**Density of states near the Fermi level, maximum atomic spin moment and degree of spin polarisation near the Fermi level of crystals that contain manganese**

Below are 9 crystals that contain manganese. The density of states near the Fermi level, maximum atomic spin moment and degree of spin polarisation near the Fermi level shown for them are PBE results from Quantum ESPRESSO 7.5. The structures were relaxed beforehand. That was done with LDA. The mean atomic mass needs no calculation of this kind. You can read it off the formula.

```
crystal      structure  mean atomic mass (u)  DOS within 0.2 eV of the Fermi level (states/eV per atom)  max. spin moment of an atom (μB)  degree of spin polarisation (%)
MnTe         NiAs type                    91                                                      1.172                               2.0                            39.90
La2Mn3AuSi4      P-4m2                    75                                                      0.692                               2.8                            19.60
MnSe         rock salt                    67                                                      0.639                               3.8                            28.80
Mn6ZnAuN2       P4/mmm                    62                                                      0.733                               2.6                             7.72
MnZn2Ni         P4/mmm                    61                                                      0.598                               2.6                            38.25
Mn6ZnAgN2       P4/mmm                    53                                                      0.779                               2.6                            18.62
MnZn3Be3Co       P-4m2                    42                                                      0.506                               2.0                             9.26
MnAuC2O6           R-3                    37                                                      0.380                               3.4                            99.99
VMnO4             Cmmm                    28                                                      0.472                               2.2                            30.63
```

MnTe has the highest density of states near the Fermi level here, 1.172 states/eV per atom. MnAuC2O6 has the lowest, 0.380 states/eV per atom. Now compare the mean atomic mass with the density of states near the Fermi level. Crystals whose mean atomic mass is higher mostly have a higher density of states near the Fermi level too. This is a tendency, not a strict rule. Compare MnSe with Mn6ZnAgN2. The mean atomic mass is 67 u for MnSe and 53 u for Mn6ZnAgN2. The density of states near the Fermi level is 0.639 states/eV per atom for MnSe and 0.779 states/eV per atom for Mn6ZnAgN2. So here the trend breaks, since the density of states near the Fermi level of MnSe is lower. We should keep in mind that not all of these crystals may be makeable. Calculations of this kind cannot show that. Some exist only on paper.